For 12 point defects in crystals that contain palladium, the distance to the site's neighbours and change in volume per atom were calculated with PBEsol using GPAW. The results are collected in the following table.

| crystal | crystal structure | defect | mean distance to neighbours (Å) | change in volume (%) |
|---|---|---|---|---|
| MnFeNi4Pd2 | P4/mmm | 25% Cu, +0.5% biaxial strain in the (001) plane | 2.514 | -1.780 |
| LiGa2Pd | Heusler | Cu-doped, cell of 32 atoms | 2.613 | -0.387 |
| NiPdGe | P4/nmm | 25% Co | 2.420 | -0.170 |
| Y2NiPdBi2 | R3m | Co-doped, cell of 24 atoms | 2.767 | -0.061 |
| PdPt3Si3Ge | Pm | 16.7% Al | 2.651 | 0.292 |
| NaLiPd6 | C2/m | 16.7% Pt, +2% biaxial strain in the (001) plane | 2.748 | 0.320 |
| FeCoNiPd | Pmmm | 25% Cu | 2.582 | 0.592 |
| Zr2TiPdSi4 | Pm | 12.5% Ga | 2.696 | 0.656 |
| Pd | fcc | 6.25% Ag | 2.761 | 0.755 |
| Li2CdPd | Heusler | Ga-doped, cell of 32 atoms | 2.704 | 1.055 |
| PdPt3Si2Ge2 | Pm | 25% As | 2.601 | 1.845 |
| Ni3Pd | Cu3Au type | 16.7% Au | 2.606 | 8.014 |

The largest distance to the site's neighbours in the table belongs to Co-doped Y2NiPdBi2 (2.767 Å), whereas the smallest distance to the site's neighbours is found for NiPdGe with 25% Co (2.420 Å). No clear relation between distance to the site's neighbours and change in volume per atom can be seen in this table. A similar distance to the site's neighbours does not imply a similar change in volume per atom. For PdPt3Si2Ge2 with 25% As and Ni3Pd with 16.7% Au, the distance to the site's neighbours is 2.601 Å and 2.606 Å, respectively, while the change in volume per atom is 1.845 % and 8.014 %. Separating out the 3 crystals that contain germanium gives a mean distance to the site's neighbours of 2.557 Å for this subset and 2.666 Å for the others.